### Surface energy and work function of films with (110) faces that contain silicon

The numbers in this table are calculated, not measured: surface energy and work function for 13 films with (110) faces that contain silicon, from PBE runs in VASP.

| crystal | crystal structure | film | surface energy (J/m²) | work function (eV) |
|---|---|---|---|---|
| VCoSi(110) | half-Heusler | 5.7 Å | 2.7 | 4.410 |
| TiNiSi(110) | half-Heusler | 5.9 Å | 2.3 | 4.168 |
| TiWSi4(110) | F222 | 8.2 Å | 2.3 | 4.303 |
| WMoSi4(110) | C2/m | 11.9 Å | 2.2 | 4.996 |
| VFeCoSi(110) | F-43m | 4.0 Å | 2.1 | 4.568 |
| TiTaSi4(110) | C2/m | 3.4 Å | 1.9 | 3.913 |
| MoSiGe(110) | I4mm | 11.6 Å | 1.9 | 4.195 |
| TiSi(110) | rock salt | 3.6 Å | 1.8 | 4.561 |
| VPtSi(110) | half-Heusler | 4.1 Å | 1.7 | 4.544 |
| CdCo2Si(110) | P4/mmm | 7.9 Å | 1.5 | 4.501 |
| CoNiSi2(110) | Pmm2 | 6.6 Å | 1.3 | 4.813 |
| LaNiSi(110) | I4_1md | 5.9 Å | 1.1 | 3.301 |
| GeSiC2(110) | P4/mmm | 4.2 Å | 0.9 | 4.565 |

WMoSi4(110) comes out with the largest work function, 4.996 eV. The smallest work function belongs to LaNiSi(110), at 3.301 eV. Sorting by surface energy leaves the work function column without any clear trend.